The following table gives formation energy and density of states at the Fermi level for 9 crystals of three elements, as calculated by the unnamed code at the r2SCAN+SOC level.

```
crystal               formation energy (eV/atom)  DOS at the Fermi level (states/eV per atom)
YTaC2 (R-3m)                             -0.6937                                         0.14
YNbC2 (R-3m)                             -0.6248                                         0.15
Si2GeC (P3m1)                             0.3472                                         0.18
AlInC (half-Heusler)                      1.1846                                         0.27
AlGaC (half-Heusler)                      1.0345                                         0.28
Ga3SbN4 (P3m1)                           -0.1624                                         0.38
Ta2GeC (P3m1)                             0.1403                                         0.41
YHfC2 (R-3m)                             -0.6458                                         0.50
ZnAlC (half-Heusler)                      0.8089                                         0.52
```

The largest value of density of states at the Fermi level belongs to ZnAlC (0.52 states/eV per atom), the smallest to YTaC2 (0.14 states/eV per atom). In this table, formation energy does not follow density of states at the Fermi level in any clear way.